Calculated density, mean nearest-neighbour distance and formation energy of crystals that contain sulfur

The density, mean nearest-neighbour distance and formation energy given below for 12 crystals that contain sulfur were obtained from PET-OMat-S calculations performed with UPET.

```json
[
  {"crystal": "Pb4Te2SeS", "structure": "Fmmm", "density (g/cm³)": 7.8, "mean nearest-neighbour distance (Å)": 3.1069, "formation energy (eV/atom)": -0.465},
  {"crystal": "Pb5TeSeS3", "structure": "R3m", "density (g/cm³)": 7.6, "mean nearest-neighbour distance (Å)": 3.0568, "formation energy (eV/atom)": -0.515},
  {"crystal": "Cd8Te7S", "structure": "Pmmm", "density (g/cm³)": 6.8, "mean nearest-neighbour distance (Å)": 2.9528, "formation energy (eV/atom)": -0.294},
  {"crystal": "Sn2PbSe2S", "structure": "P-3m1", "density (g/cm³)": 6.4, "mean nearest-neighbour distance (Å)": 2.9957, "formation energy (eV/atom)": -0.471},
  {"crystal": "Sn3Se2S", "structure": "Immm", "density (g/cm³)": 5.6, "mean nearest-neighbour distance (Å)": 2.9657, "formation energy (eV/atom)": -0.429},
  {"crystal": "In4CdAs4S", "structure": "R3m", "density (g/cm³)": 5.2, "mean nearest-neighbour distance (Å)": 2.6346, "formation energy (eV/atom)": -0.305},
  {"crystal": "Cd5HgS6", "structure": "P3m1", "density (g/cm³)": 5.0, "mean nearest-neighbour distance (Å)": 2.5735, "formation energy (eV/atom)": -0.560},
  {"crystal": "MgCu2S2", "structure": "I4/mmm", "density (g/cm³)": 4.5, "mean nearest-neighbour distance (Å)": 2.5157, "formation energy (eV/atom)": -0.386},
  {"crystal": "Mg2BeCd2HgS6", "structure": "Pm", "density (g/cm³)": 4.1, "mean nearest-neighbour distance (Å)": 2.3733, "formation energy (eV/atom)": -0.839},
  {"crystal": "Ti3P2S3", "structure": "P-62m", "density (g/cm³)": 3.7, "mean nearest-neighbour distance (Å)": 2.4430, "formation energy (eV/atom)": -0.883},
  {"crystal": "Al4TeSeS2", "structure": "Pm", "density (g/cm³)": 2.9, "mean nearest-neighbour distance (Å)": 2.3859, "formation energy (eV/atom)": -0.621},
  {"crystal": "LiGaS2", "structure": "R3m", "density (g/cm³)": 2.8, "mean nearest-neighbour distance (Å)": 2.2679, "formation energy (eV/atom)": -0.923}
]
```

In most cases, a crystal whose formation energy is higher also has a density that is higher. In4CdAs4S and Pb5TeSeS3 provide a counterexample. The formation energy of In4CdAs4S is higher (-0.305 eV/atom against -0.515 eV/atom), but the density of In4CdAs4S is lower (5.2 g/cm³ against 7.6 g/cm³).